Films that contain cadmium: band gap and electron affinity

I ran PBE+D3 calculations in GPAW 26.7.0 on 8 films that contain cadmium to get their band gap and electron affinity. The table gives the results. The geometries come from an earlier relaxation with PBE.

| crystal | crystal structure | film | band gap (eV) | electron affinity (eV) |
|---|---|---|---|---|
| CaCdF4(100) | Pmmn | 3.9 Å | 4.066 | 3.4 |
| Cd2TeSe(11-20) | P3m1 | 9.1 Å | 1.460 | 4.1 |
| ZnCdTe2(11-20) | P3m1 | 9.0 Å | 1.769 | 3.6 |
| CdSnO3(100) | C2/m | 17.4 Å | 0.772 | 6.1 |
| MgZnCdTe3(11-20) | P3m1 | 4.5 Å | 2.322 | 3.3 |
| CdS(10-10) | wurtzite | 18.2 Å | 1.273 | 4.7 |
| CdTe(10-10) | wurtzite | 8.1 Å | 1.444 | 3.9 |
| CdHgTeSe(11-20) | R3m | 4.6 Å | 1.756 | 3.5 |

- The electron affinity ranges from 3.3 eV for MgZnCdTe3(11-20) to 6.1 eV for CdSnO3(100).
- Crystals with a larger band gap mostly have a smaller electron affinity, though not without exceptions.
- CaCdF4(100) does not fit this: its band gap is larger than that of MgZnCdTe3(11-20) (4.066 eV against 2.322 eV), yet its electron affinity is larger (3.4 eV against 3.3 eV).